Calculated outward shift of the neighbours, maximum shift of a host atom and defect formation energy of point defects in crystals that contain selenium

The table below lists the outward shift of the neighbours, maximum shift of a host atom and defect formation energy of 19 point defects in crystals that contain selenium, which we calculate with rev-vdW-DF2 in VASP.

| crystal | crystal structure | defect | mean outward shift of neighbours (Å) | max. shift of a host atom (Å) | defect formation energy (eV) |
|---|---|---|---|---|---|
| GaInSe2 | P3m1 | Ga vacancy (site 2 of 2), cell of 31 atoms | -0.54 | 1.14 | 2.2 |
| W2TeSe3 | P3m1 | Se-on-W antisite (next to 3 Se and 3 Te), cell of 24 atoms | 0.20 | 0.54 | 3.1 |
| Ga2TeSe | P6_3mc | Se vacancy, cell of 31 atoms | -0.09 | 0.52 | 2.9 |
| SnBiSbSe4 | R3m | Se-on-Bi antisite, cell of 28 atoms | 0.00 | 0.36 | 1.5 |
| WMoTe2Se2 | P3m1 | Se-on-Mo antisite, cell of 24 atoms | 0.14 | 0.30 | 3.9 |
| NbW3Se8 | Pmm2 | Se vacancy (site 4 of 4), cell of 23 atoms | -0.17 | 0.23 | 2.8 |
| PdPtSe2S2 | P-1 | Pt-on-Se antisite (next to 2 Pd and 1 Se), cell of 24 atoms | -0.12 | 0.22 | 1.5 |
| PdSeS | P2_1/c | Pd vacancy (site 1 of 2), cell of 23 atoms | 0.05 | 0.19 | 1.4 |
| Mo4Te7Se | P3m1 | Mo-on-Te antisite (site 5 of 7), cell of 36 atoms | -0.18 | 0.18 | 3.9 |
| PtSeS | P3m1 | Pt-on-Se antisite (site 2 of 3), cell of 36 atoms | -0.08 | 0.18 | 0.9 |
| PtSnSe4 | P-3m1 | Se-on-Pt antisite, cell of 24 atoms | 0.15 | 0.15 | 1.6 |
| Pt2SnSe6 | P-3m1 | Se vacancy (site 1 of 3), cell of 35 atoms | 0.03 | 0.13 | 1.9 |
| GeSe | R3m | Ge vacancy, cell of 31 atoms | 0.03 | 0.12 | 1.0 |
| Mo2SeS3 | P3m1 | Mo-on-S antisite (site 3 of 3), cell of 24 atoms | -0.07 | 0.09 | 5.3 |
| WSeS | P-6m2 | W-on-Se antisite, cell of 24 atoms | -0.09 | 0.09 | 5.7 |
| MoSeS | P6_3mc | Mo-on-S antisite, cell of 24 atoms | -0.06 | 0.08 | 5.5 |
| WSe2 | P6_3/mmc | W vacancy, +0.5% biaxial strain in the (0001) plane, cell of 23 atoms | -0.03 | 0.06 | 4.6 |
| W3MoSe3S5 | Pm | S-on-Se antisite (next to 3 W), cell of 24 atoms | -0.02 | 0.03 | -0.6 |
| WMoSe4 | C2/m | Mo-on-W antisite, cell of 24 atoms | 0.00 | 0.01 | -0.4 |

The Se-on-W antisite in W2TeSe3 has the largest outward shift of the neighbours in the table, 0.20 Å, and the Ga vacancy in GaInSe2 has the smallest, -0.54 Å. The table shows no clear relation between the outward shift of the neighbours and the defect formation energy. All defects here carry no charge. Their energies assume exchange of atoms with the pure elements.